## Calculated values of change in volume per atom and distance to the site's neighbours for point defects in crystals that contain lithium

For 16 point defects in crystals that contain lithium, the table gives the change in volume per atom and distance to the site's neighbours as we calculate them with PET-OMAD-S, using UPET.

| crystal | crystal structure | defect | change in volume (%) | mean distance to neighbours (Å) |
|---|---|---|---|---|
| LiAuSn | P6_3/mmc | 8.33% Cd | 1.170 | 3.043 |
| LiCd | R-3m | 25% In | 3.228 | 3.008 |
| LiInSn | half-Heusler | Pb-doped, cell of 24 atoms | 1.659 | 2.987 |
| LiSnTeSe | R3m | 14.3% Br | 1.782 | 2.934 |
| Li3Al2 | R-3m | 7.14% Zn | −0.718 | 2.887 |
| Li4InAgSn2 | R-3m | Hg-doped, cell of 32 atoms | 1.166 | 2.839 |
| Li2CdPd | Heusler | 12.5% In | 0.202 | 2.696 |
| CaLi2ZrAs4 | P4mm | 25% Mg | 1.870 | 2.660 |
| LiFeP | P4/nmm | 25% Cu | −4.189 | 2.658 |
| Li4Zn4As3P | P-43m | Cu-doped, cell of 24 atoms | −1.401 | 2.478 |
| LiCo6P4 | P-6m2 | 25% Te | 10.798 | 2.449 |
| LiBeCuIr | F-43m | Zn-doped, cell of 32 atoms | 0.634 | 2.432 |
| LiNbO3 | R3c | 25% Cd | 5.210 | 2.340 |
| LiH | rock salt | Na-doped, cell of 54 atoms | 2.545 | 2.138 |
| LiAlO2 | Pna2_1 | Zn-doped, cell of 32 atoms | 2.196 | 1.994 |
| Li2ZrMoO6 | R3 | V-doped, cell of 40 atoms | −0.914 | 1.906 |

LiCo6P4 with 25% Te has the largest change in volume per atom in the table, 10.798 %, and LiFeP with 25% Cu has the smallest change in volume per atom, −4.189 %. The distance to the site's neighbours does not follow the change in volume per atom in any clear way in this set.